# How films with (010) faces that contain silicon compare in work function and density of states near the Fermi level

What follows are the calculated work function and density of states near the Fermi level of 9 films with (010) faces that contain silicon. The method was AM05, and the program was SIESTA. The geometries used here were relaxed in advance with PBE.

| crystal | crystal structure | film | work function (eV) | DOS within 0.2 eV of the Fermi level (states/eV per atom) |
|---|---|---|---|---|
| NiPdSi2(010) | Pmc2_1 | 17.8 Å | 4.21 | 0.416 |
| WMoSi4(010) | Cmmm | 15.7 Å | 4.35 | 0.327 |
| TiSi(010) | Cmmm | 6.3 Å | 3.28 | 0.752 |
| TiTaSi4(010) | Amm2 | 3.6 Å | 4.49 | 0.984 |
| TiVSi4(010) | Amm2 | 5.2 Å | 4.27 | 0.729 |
| Ti2AlSi(010) | – | 7 Å, Al at the surface | 3.93 | 0.908 |
| TiSi2(010) | Fddd | 6.2 Å | 4.51 | 0.631 |
| CoNiSiGe(010) | Pmc2_1 | 17.7 Å | 3.97 | 0.386 |
| HfCo2WSi2(010) | Pmc2_1 | 21.2 Å | 3.45 | 0.602 |

In this table, the work function and the density of states near the Fermi level show no clear relation. At the top of the work function scale sits TiSi2(010), with 4.51 eV. At the bottom sits TiSi(010), with 3.28 eV.